The table lists 7 films that contain silicon with their band gap and surface energy relative to the bulk and H2. All values come from PBE calculations run in GPAW.

| crystal | crystal structure | film | band gap (eV) | surface energy against bulk and H2 (J/m²) |
|---|---|---|---|---|
| Si3GeSn2(010) | Cm | 8.2 Å, H-capped | 0.9 | 0.2 |
| Si2GeSn(11-20) | R3m | 8.2 Å, H-capped | 1.1 | 0.1 |
| Si7Ge(010) | Cmm2 | 4.7 Å, H-capped | 1.1 | 0.4 |
| SiC(110) | zinc blende | 4.7 Å, H-capped | 2.7 | -0.1 |
| SiSn(11-20) | P3m1 | 4.3 Å, H-capped | 1.8 | 0.1 |
| Si2Sn(010) | Imm2 | 18.6 Å, H-capped | 0.5 | 0.3 |
| SiGe(010) | Amm2 | 13.9 Å, H-capped | 0.9 | 0.2 |

SiC(110) has the largest band gap here, 2.7 eV. Si2Sn(010) has the smallest, 0.5 eV. Put the surface energy relative to the bulk and H2 next to the band gap. Where the surface energy relative to the bulk and H2 is higher, the band gap is mostly smaller. Si7Ge(010) and Si3GeSn2(010) break the pattern. The surface energy relative to the bulk and H2 of Si7Ge(010) is higher: 0.4 J/m² against 0.2 J/m². But its band gap is larger: 1.1 eV against 0.9 eV. Now split the table. 4 crystals contain germanium. Their mean band gap is 1.0 eV. The others average 1.7 eV.